We calculated the change in volume per atom, distance to the site's neighbours and density of states near the Fermi level of 20 point defects in crystals that contain cobalt. The method was PBEsol, and the program was VASP.

| crystal | crystal structure | defect | change in volume (%) | mean distance to neighbours (Å) | DOS within 0.4 eV of the Fermi level (states/eV per atom) |
|---|---|---|---|---|---|
| LaCoO3 | R-3c | Sn-doped, cell of 40 atoms | 4.3 | 2.036 | 0.477 |
| Co3NiSi8 | Pm-3m | Fe-doped, cell of 24 atoms | 0.2 | 2.293 | 0.312 |
| CoP3 | Im-3 | Cu-doped, cell of 32 atoms | 1.5 | 2.304 | 0.205 |
| TiTa2Co9 | P3m1 | 11.1% Ru | 2.3 | 2.383 | 1.297 |
| Al2GaCo2 | P3m1 | Cu-doped, cell of 30 atoms | -0.4 | 2.397 | 0.747 |
| CoNi3Si8 | Pmmm | Sb-doped, cell of 24 atoms | 4.5 | 2.450 | 0.257 |
| Co2NiSi6 | P-3m1 | 4.17% In | 2.2 | 2.460 | 0.268 |
| Co | hcp | 4.17% Ag, −1.2% biaxial strain in the (0001) plane | 1.5 | 2.505 | 0.992 |
| Fe5Co2Ni3 | P4/mmm | 20% Zn | 1.2 | 2.523 | 1.033 |
| Al2CoNi | P4/mmm | 25% Pt | 3.7 | 2.559 | 0.499 |
| TiCo2NiSi2 | Pmc2_1 | 25% Al | 1.3 | 2.571 | 0.675 |
| FeCoNiPd | Pmmm | 25% Cu | 0.6 | 2.578 | 0.788 |
| TaCo3 | Cu3Au type | Zr-doped, cell of 32 atoms | 0.8 | 2.578 | 1.124 |
| FeCoNiPt | P2/m | 12.5% Zn | 0.3 | 2.600 | 0.980 |
| CoNiSiGe | Pmn2_1 | 25% Ga | 4.5 | 2.604 | 0.358 |
| CoPt | P4/mmm | 6.25% Ir | -0.2 | 2.616 | 1.222 |
| AlCoCu2 | P4mm | Pt-doped, cell of 32 atoms | 1.3 | 2.668 | 0.595 |
| Al3Co | Cu3Au type | 25% Ni | 0.7 | 2.676 | 0.425 |
| Al2CoAg | P4/mmm | Cu-doped, −3% biaxial strain in the (001) plane, cell of 32 atoms | -1.2 | 2.765 | 0.406 |
| Zr2CoNiSi4 | Pm | 12.5% Hf | -0.1 | 2.978 | 0.405 |

No clear trend links the density of states near the Fermi level to the change in volume per atom here. The density of states near the Fermi level of TiTa2Co9 with 11.1% Ru is the highest in this set, at 1.297 states/eV per atom. At the other end, Cu-doped CoP3 has a density of states near the Fermi level of 0.205 states/eV per atom.